Entries: 10 crystals of space group P4/mmm. Columns: transverse speed of sound and elastic constant C33, as calculated with PET-OMat-S in UPET 0.3.1. The mean atomic mass follows directly from the formula and is not a calculated value.

```
crystal     mean atomic mass (u)  transverse speed of sound (km/s)  C33 (GPa)
FeSi2                       37.3                               4.8        451
Al5Fe3                      37.8                               4.6        215
TiVC2                       30.7                               6.0        588
K2TiWO6                     40.6                               4.5        239
TiCrN2                      32.0                               4.8        480
VCu3                        60.4                               2.4        213
TiNbCo6                     61.8                               3.4        275
TaNbW2                     160.4                               2.0        335
Ta2AlCu                    113.1                               2.3        209
Cd3SnTe2S2                  96.9                               1.9         69
```

- The transverse speed of sound spans 1.9 km/s (Cd3SnTe2S2) to 6.0 km/s (TiVC2).
- Where the mean atomic mass is higher, the transverse speed of sound is lower in most cases.
- TiNbCo6 and VCu3 run against this: TiNbCo6 has the higher mean atomic mass (61.8 u against 60.4 u), yet its transverse speed of sound is higher, 3.4 km/s against 2.4 km/s.
- Crystals that contain titanium, 4 in all, show a mean transverse speed of sound of 4.7 km/s. For the others the mean is 3.0 km/s.